This table shows the mean nearest-neighbour distance and maximum atomic spin moment of 6 films with (100) faces that contain gold. None of the values is measured: all were calculated in VASP 6.6.1 with PBEsol.

| crystal | crystal structure | film | mean nearest-neighbour distance (Å) | max. spin moment of an atom (μB) |
|---|---|---|---|---|
| NdAu2Si2(100) | I4/mmm | 4.3 Å | 2.61 | 3.167 |
| PrAl2Au2(100) | P4/nmm | 4.4 Å | 2.62 | 2.176 |
| InCo2Au(100) | – | 7 Å, Co at the surface | 2.54 | 1.774 |
| Ni3AuPd2(100) | – | 13 Å, Au at the surface | 2.51 | 0.792 |
| CeAuSb2(100) | P4/nmm | 4.4 Å | 2.83 | 0.739 |
| TiAu2(100) | I4/mmm | 3.4 Å | 2.59 | 0.000 |

Of all the crystals listed, NdAu2Si2(100) has the largest maximum atomic spin moment, at 3.167 μB. The smallest maximum atomic spin moment belongs to TiAu2(100), at 0.000 μB. In this table the maximum atomic spin moment and the mean nearest-neighbour distance show no clear relation to each other.